### Calculated band gaps of crystals of space group I4_1/a

Below are 13 crystals of space group I4_1/a. Their band gaps were calculated using PBE as implemented in VASP. All structures were relaxed with PBEsol before these calculations. Unlike the other columns, the mean atomic mass comes straight from the formula rather than from the calculations.

| crystal | band gap (eV) | mean atomic mass (u) |
|---|---|---|
| ZrSiO4 | 4.3 | 30.55 |
| ZrHfO4 | 4.3 | 55.62 |
| LaNbO4 | 4.2 | 49.30 |
| Na2Si2O5 | 4.1 | 20.24 |
| ZrGeO4 | 4.0 | 37.98 |
| TaBiO4 | 3.3 | 75.65 |
| ZrTiO4 | 3.1 | 33.85 |
| MoPbO4 | 2.6 | 61.19 |
| LuVO4 | 2.5 | 48.32 |
| Li4HN | 2.0 | 7.13 |
| NiCu2O4 | 0.0 | 35.68 |
| AgIO4 | 0.0 | 49.79 |
| HfNbO4 | 0.0 | 55.90 |

The mean atomic mass and the band gap do not appear to be related here in any clear way.

As is usual with PBE, the calculated band gaps tend to be smaller than measured.